Computed change in volume per atom, density of states near the Fermi level and distance to the site's neighbours across cadmium-doped crystals

This table gathers calculated values of change in volume per atom, density of states near the Fermi level and distance to the site's neighbours for 8 cadmium-doped crystals. The calculations used r2SCAN and were run in GPAW 26.7.0.

| crystal | crystal structure | defect | change in volume (%) | DOS within 0.4 eV of the Fermi level (states/eV per atom) | mean distance to neighbours (Å) |
|---|---|---|---|---|---|
| NaGa4 | I4/mmm | Cd-doped, cell of 25 atoms | 0.2 | 0.242 | 3.3539 |
| TaNbGa6 | P4/mmm | Cd-doped, cell of 32 atoms | 1.2 | 0.176 | 2.8539 |
| Al10WMo | P312 | Cd-doped, cell of 36 atoms | 1.3 | 0.205 | 2.8314 |
| Li2GaAu | F-43m | Cd-doped, cell of 32 atoms | 1.8 | 0.283 | 2.7925 |
| AlInAs2 | P-3m1 | Cd-doped, cell of 36 atoms | 1.2 | 0.359 | 2.7805 |
| MgCuSn | half-Heusler | Cd-doped, cell of 24 atoms | 0.5 | 0.311 | 2.6913 |
| TiAlCu2 | Heusler | Cd-doped, cell of 32 atoms | 1.0 | 0.400 | 2.6703 |
| GaFe3 | Cu3Au type | Cd-doped, cell of 32 atoms | 1.6 | 0.514 | 2.6524 |

As a general tendency, the density of states near the Fermi level is lower in crystals whose distance to the site's neighbours is larger. For Cd-doped NaGa4 and Cd-doped TaNbGa6 the pattern is reversed: Cd-doped NaGa4 leads in distance to the site's neighbours (3.3539 Å against 2.8539 Å), yet its density of states near the Fermi level is higher (0.242 states/eV per atom against 0.176 states/eV per atom). Cd-doped GaFe3 shows the highest density of states near the Fermi level in the table, at 0.514 states/eV per atom, while Cd-doped TaNbGa6 shows the lowest, at 0.176 states/eV per atom.